**Films that contain oxygen compared by ionisation energy, electron affinity and minimum direct gap**

Below are 6 films that contain oxygen with their ionisation energy, electron affinity and minimum direct gap, all computed with revPBE using SIESTA. Relaxation of the structures had been done earlier, with r2SCAN.

```
crystal         crystal structure    film  ionisation energy (eV)  electron affinity (eV)  minimum direct gap (eV)
Na3PN2O6(010)                Imm2   5.2 Å                    4.75                   2.283                     2.58
ZrSO(101)                  P4/nmm   9.3 Å                    5.09                   3.696                     1.39
Sc2TaNbO8(001)               Immm   3.4 Å                    5.92                   3.845                     2.21
CdSnO3(11-20)                 R-3  11.0 Å                    6.44                   5.261                     1.18
NbAlO4(010)                  Pbcn  11.3 Å                    6.51                   3.839                     2.73
HfSnO4(110)                I4_1md   9.7 Å                    7.53                   5.045                     2.49
```

In this table, a larger electron affinity usually comes with a higher ionisation energy. Not every pair fits. Although the electron affinity of Sc2TaNbO8(001) is larger than that of NbAlO4(010) (3.845 eV, 3.839 eV), its ionisation energy, 5.92 eV, is lower than the 6.51 eV of NbAlO4(010).